Each row gives one of 7 single layers, with the ionisation energy and band gap calculated with optB86b-vdW in VASP.

| crystal | ionisation energy (eV) | band gap (eV) |
|---|---|---|
| SnS2 | 6.885 | 1.52 |
| GeSe | 4.583 | 1.07 |
| GeBi2Te4 | 5.335 | 1.01 |
| BiSbTeSe2 | 5.764 | 0.88 |
| SnSe | 4.377 | 0.87 |
| InBiTeSe2 | 5.434 | 0.42 |
| Sc2Te2Se | 5.340 | 0.25 |

The ionisation energy ranges from 4.377 eV for SnSe to 6.885 eV for SnS2. In this table, the ionisation energy and the band gap show no clear relation. With almost equal ionisation energy, 5.335 eV for GeBi2Te4 and 5.340 eV for Sc2Te2Se, the two differ clearly in band gap: 1.01 eV against 0.25 eV.